The maximum zone-centre phonon frequency without LO shift, minimum optical phonon frequency and density of states near the Fermi level given here for 9 crystals of three elements are computed values. They come from r2SCAN+D3(BJ) calculations carried out with the unnamed code. Unlike the other columns, the mean atomic mass is not computed. It is fixed by the composition.

| crystal | max. phonon at Γ, no LO shift (cm⁻¹) | min. optical phonon at Γ (cm⁻¹) | mean atomic mass (u) | DOS within 0.2 eV of the Fermi level (states/eV per atom) |
|---|---|---|---|---|
| MgCuBi (half-Heusler) | 200.7 | 149.4 | 99 | 0.15 |
| Zr3Te5Se (R3) | 225.0 | 68.0 | 110 | 0.17 |
| LiMgBi (half-Heusler) | 384.0 | 129.2 | 80 | 0.19 |
| LiWO3 (R-3c) | 831.1 | -130.6 | 48 | 0.27 |
| Sc2VN3 (P-3m1) | 654.0 | 175.0 | 30 | 0.27 |
| In4BiSb3 (I4mm) | 156.8 | 34.2 | 129 | 0.28 |
| MoSiC2 (P6_3mc) | 786.7 | 84.5 | 37 | 0.30 |
| TaNbC2 (P4/mmm) | 618.5 | 184.3 | 74 | 0.32 |
| Nb3SeS5 (R3) | 393.0 | 104.1 | 58 | 0.60 |

Of all crystals listed, TaNbC2 has the highest minimum optical phonon frequency (184.3 cm⁻¹). LiWO3 has the lowest minimum optical phonon frequency (-130.6 cm⁻¹). Knowing the minimum optical phonon frequency of a crystal in this table does not help predict its mean atomic mass. A negative entry among the phonon frequencies marks an imaginary mode. Such a mode means that this form of the structure is not stable.